For 8 films that contain aluminium, the table gives the ionisation energy and electron affinity as calculated with rSCAN in GPAW. The structures come from a prior relaxation with PBEsol.

\begin{tabular}{lrrrr}
\hline
crystal & crystal structure & film & ionisation energy (eV) & electron affinity (eV) \\
\hline
AlGa2As3(100) & Imm2 & 10.1 Å & 5.391 & 4.35 \\
GaAlN2(11-20) & R-3m & 8.8 Å & 4.925 & 4.18 \\
AlGa2AsP2(11-20) & P3m1 & 5.9 Å & 5.684 & 5.11 \\
Al4AsP3(010) & Cm & 7.8 Å & 5.998 & 4.39 \\
AlWN2(11-20) & P3m1 & 5.9 Å & 3.926 & 3.48 \\
AlGa3SbAs3(010) & Cm & 8.2 Å & 5.240 & 4.09 \\
GaAlP2(100) & Pmn2\_1 & 5.8 Å & 5.995 & 4.59 \\
AlP(110) & zinc blende & 11.6 Å & 6.067 & 4.51 \\
\hline
\end{tabular}

AlP(110) has the highest ionisation energy in the table (6.067 eV), and AlWN2(11-20) has the lowest ionisation energy (3.926 eV). In most cases, the crystal with the higher ionisation energy also has the larger electron affinity. The tendency does not hold for Al4AsP3(010) and AlGa2AsP2(11-20). With an ionisation energy of 5.998 eV, Al4AsP3(010) exceeds AlGa2AsP2(11-20) (5.684 eV) in this respect, but its electron affinity of 4.39 eV is smaller than that of AlGa2AsP2(11-20), which is 5.11 eV. The 4 crystals that contain phosphorus have a mean ionisation energy of 5.936 eV, and the others one of 4.870 eV.